Calculated density and mean nearest-neighbour distance of crystals of space group Immm that contain tellurium

For 12 crystals of space group Immm that contain tellurium, the density and mean nearest-neighbour distance were calculated with MACE-MPA-0 in MACE. The values are collected in the following table. Unlike the other columns, the mean atomic mass is obtained from the formula rather than from the calculations.

| crystal | density (g/cm³) | mean atomic mass (u) | mean nearest-neighbour distance (Å) |
|---|---|---|---|
| Sr2NiTeO6 | 5.0 | 45.8 | 2.088 |
| MgPb2TeSe2 | 6.9 | 120.7 | 2.975 |
| SnPb2TeS2 | 6.9 | 120.8 | 3.008 |
| HgPb2TeSe2 | 8.3 | 150.1 | 3.034 |
| Rb2NiTe2 | 4.6 | 97.0 | 3.038 |
| In3SbTe2 | 6.7 | 120.2 | 3.067 |
| Sb2Te3 | 6.4 | 125.3 | 3.074 |
| InSbTe3 | 6.3 | 123.9 | 3.109 |
| BiSbTe3 | 7.1 | 142.7 | 3.111 |
| Pb3TeSe2 | 7.8 | 151.2 | 3.122 |
| Pb3Te2Se | 7.9 | 159.3 | 3.181 |
| SrCa2Te3 | 4.4 | 91.8 | 3.213 |

The table shows a tendency for the mean atomic mass to be higher in crystals whose density is higher. The comparison of MgPb2TeSe2 with Sb2Te3 departs from the trend: the density is 6.9 g/cm³ for MgPb2TeSe2 and 6.4 g/cm³ for Sb2Te3, but the mean atomic mass is 120.7 u and 125.3 u, so MgPb2TeSe2 has the lower value. Although its atoms are heavier, Sb2Te3 is the less dense of the two, because they take up more room: 32.26 Å³ per atom against 28.87 Å³ for MgPb2TeSe2. With 8.3 g/cm³, the density of HgPb2TeSe2 is the highest in the table. That of SrCa2Te3, 4.4 g/cm³, is the lowest. The mean density is 7.7 g/cm³ among the 4 crystals that contain selenium and 5.9 g/cm³ among the others.

Calculations of this kind do not show whether all of these crystals can be made, and some of them exist only on paper.